### Computed defect formation energy and maximum gap near the Fermi level of selected point defects in crystals that contain platinum

This table collects calculated defect formation energy and maximum gap near the Fermi level for 7 point defects in crystals that contain platinum. All values come from r2SCAN+D3(BJ) calculations carried out in VASP 6.6.1.

| crystal | crystal structure | defect | defect formation energy (eV) | max. gap near the Fermi level (eV) |
|---|---|---|---|---|
| PtSnS4 | P-3m1 | Sn vacancy, cell of 23 atoms | 3.68 | 1.23 |
| Hf2PtS6 | P-3m1 | Hf-on-Pt antisite, cell of 36 atoms | -3.24 | 1.08 |
| PtSnSe2S2 | P2/m | Pt-on-Se antisite, cell of 24 atoms | 1.56 | 1.01 |
| HfPtSe2S2 | Pm | Pt-on-Hf antisite, cell of 24 atoms | 3.62 | 0.83 |
| Hf2Pt2SeS7 | Cm | Hf interstitial, cell of 25 atoms | -2.52 | 0.39 |
| Pt2SnSe3S3 | P3m1 | Sn interstitial, cell of 37 atoms | 1.29 | 0.29 |
| PtS2 | CdI2 type | S vacancy, cell of 26 atoms | 2.29 | 0.25 |

The maximum gap near the Fermi level is largest for the Sn vacancy in PtSnS4 and smallest for the S vacancy in PtS2, the two values being 1.23 eV and 0.25 eV. Across the table, the maximum gap near the Fermi level does not follow the defect formation energy in any evident way. Only neutral defects are treated, and the energies refer to atoms exchanged with the pure elements.